This data set lists the lattice parameter b and longitudinal speed of sound of 6 crystals of space group Cmmm that contain boron, all calculated with MACE-MPA-0 in MACE 0.3.16.

```
crystal         b (Å)  longitudinal speed of sound (km/s)
ZnFe2B2       11.3149                                 6.9
GaFe2B2       11.1836                                 6.5
BaSrLi8B4O12  13.0523                                 6.1
Lu2Co5RuB4     8.9008                                 5.8
Hf3TiB4        9.5605                                 5.7
Lu2CoRu5B4     9.3000                                 5.6
```

The longitudinal speed of sound is highest for ZnFe2B2, with 6.9 km/s, and lowest for Lu2CoRu5B4, with 5.6 km/s. Looking at the longitudinal speed of sound and the lattice parameter b side by side, the two tend to increase together: a higher longitudinal speed of sound mostly comes with a larger lattice parameter b. An example that runs the other way is ZnFe2B2, whose longitudinal speed of sound of 6.9 km/s is higher than the 6.1 km/s of BaSrLi8B4O12, while its lattice parameter b, 11.3149 Å, is smaller than the 13.0523 Å found for BaSrLi8B4O12.